LAK calculations in VASP gave the net spin moment per atom, degree of spin polarisation near the Fermi level and density of states near the Fermi level listed here for 14 crystals of three elements. These calculations used structures relaxed previously with PBE+D3(BJ).

```
crystal   structure  net moment per atom (μB)  degree of spin polarisation (%)  DOS within 0.2 eV of the Fermi level (states/eV per atom)
TaFeS4        P-6m2                     0.324                            16.07                                                        0.5
Mn4Te3Se       P4mm                     1.325                            38.25                                                        0.9
VPtS4          P2/m                     0.184                            66.55                                                        0.4
Fe4Te3Se       P4mm                     1.299                             0.77                                                        0.6
TiVS4         P-3m1                     0.162                            56.05                                                        0.2
Cr4Te3Se       P4mm                     0.142                            39.98                                                        0.4
VMoS4         P-6m2                     0.159                            53.71                                                        0.1
VBiSe4        P-6m2                     0.174                            21.67                                                        0.4
MoSbF         P-6m2                     0.336                            58.43                                                        0.8
TiReSe4       P-6m2                     0.166                            81.44                                                        0.4
VWSe4         P-6m2                     0.164                            43.43                                                        0.1
TaVS4         P-6m2                     0.158                             8.26                                                        0.4
TaMnS4        P-6m2                     0.581                            31.14                                                        0.3
VPtSe4         P2/m                     0.224                            48.83                                                        0.5
```

The largest net spin moment per atom was found for Mn4Te3Se, at 1.325 μB. The smallest net spin moment per atom was that of Cr4Te3Se, at 0.142 μB. In most pairs of crystals, the one with the larger net spin moment per atom also had the higher density of states near the Fermi level. The comparison of VWSe4 with Cr4Te3Se ran the other way. With 0.164 μB against 0.142 μB, VWSe4 had the larger net spin moment per atom, yet its density of states near the Fermi level of 0.1 states/eV per atom was lower than the 0.4 states/eV per atom of Cr4Te3Se. A mean net spin moment per atom of 0.922 μB was found for the 3 crystals that contain tellurium, and of 0.239 μB for the others.